The table lists the density, band gap, effective electron mass and volume per atom of 18 crystals that contain antimony, all calculated with PBEsol in the unnamed plane-wave code.

| crystal | density (g/cm³) | band gap (eV) | electron mass (mₑ) | volume per atom (Å³) |
|---|---|---|---|---|
| Al2GaInSbAs3 (P1) | 4.75 | 0.35 | 0.045 | 25.545 |
| ZnSiSbAs (I2_12_12_1) | 5.00 | 0.31 | 0.047 | 24.087 |
| RbGaSbH (P3m1) | 4.50 | 0.70 | 0.058 | 25.625 |
| AlGa4SbAs2P2 (Cm) | 4.68 | 0.67 | 0.068 | 22.695 |
| Al2GaSb2P (I-4m2) | 4.28 | 0.35 | 0.080 | 25.758 |
| MgSiSbAs (I2_12_12_1) | 3.92 | 0.56 | 0.135 | 26.363 |
| AlSbO3 (cubic perovskite) | 6.35 | 1.09 | 0.152 | 10.296 |
| YBiSbBrO4 (I4/mmm) | 7.15 | 0.86 | 0.234 | 16.364 |
| Y2Bi3SbBr2O8 (I4mm) | 7.55 | 0.96 | 0.238 | 16.692 |
| Sr2MgSb2 (Cmc2_1) | 4.46 | 0.76 | 0.277 | 33.021 |
| BSb (zinc blende) | 6.19 | 0.66 | 0.314 | 17.796 |
| Cs2LiSbI6 (Fm-3m) | 4.69 | 1.66 | 0.333 | 40.943 |
| Li2BiSbO6 (R3) | 6.14 | 1.79 | 0.450 | 11.923 |
| LaSbO3 (R3m) | 5.02 | 3.47 | 0.792 | 20.435 |
| NbSbS4 (I-4) | 3.40 | 0.53 | 0.857 | 27.938 |
| TaSbO5 (I4mm) | 4.92 | 1.93 | 0.938 | 18.463 |
| ZrCoSb (half-Heusler) | 8.27 | 1.08 | 1.693 | 18.200 |
| TiCoSb (half-Heusler) | 7.71 | 1.11 | 2.068 | 16.413 |

The effective electron mass ranges from 0.045 mₑ for Al2GaInSbAs3 up to 2.068 mₑ for TiCoSb. On the whole, the band gap is larger where the effective electron mass is larger, although the rule is not strict.

NbSbS4 and AlSbO3 provide a counterexample. The effective electron mass of NbSbS4 is larger (0.857 mₑ against 0.152 mₑ), but the band gap of NbSbS4 is smaller (0.53 eV against 1.09 eV). If we separate the 4 crystals that contain gallium from the rest, their mean effective electron mass is 0.063 mₑ, compared with 0.609 mₑ for the rest. These results say nothing about whether every crystal listed can be synthesised, and some are known only as computed structures.